Table of crystals of two elements with their computed bulk modulus and volume per atom

What you see in the table are the bulk modulus and volume per atom of 11 crystals of two elements, calculated with rSCAN using VASP. The mean atomic mass is just the formula's atomic masses averaged, so it is not an output of the calculations.

```
crystal             bulk modulus (GPa)  volume per atom (Å³)  mean atomic mass (u)
TiPd3 (Cu3Au type)               200.7                 14.76                 91.78
ZrAs (rock salt)                 126.0                 20.27                 83.07
GeO2 (rutile)                    265.8                  9.39                 34.88
TiPt3 (Cu3Au type)               257.9                 15.10                158.28
InN (wurtzite)                   143.1                 15.58                 64.41
TiC (zinc blende)                174.2                 13.10                 29.94
HfPt (CsCl type)                 195.1                 18.10                186.79
HfRu (CsCl type)                 211.7                 16.73                139.78
AlN (wurtzite)                   213.9                 10.34                 20.49
SnO2 (rutile)                    216.3                 12.03                 50.24
LiCd (P4/mmm)                     33.5                 17.95                 59.67
```

Of all the crystals here, GeO2 has the highest bulk modulus, at 265.8 GPa, and LiCd has the lowest, at 33.5 GPa. Roughly speaking, the crystals with the higher bulk modulus are the ones with the smaller volume per atom, though there are exceptions. Not every pair fits. For HfRu the bulk modulus is 211.7 GPa and for TiC it is 174.2 GPa, so HfRu is ahead there. Its volume per atom, however, is larger: 16.73 Å³ for HfRu, 13.10 Å³ for TiC. TiPt3 and AlN break the pattern too. TiPt3 has the higher bulk modulus of the two (257.9 GPa against 213.9 GPa), but its volume per atom of 15.10 Å³ is larger than the 10.34 Å³ of AlN.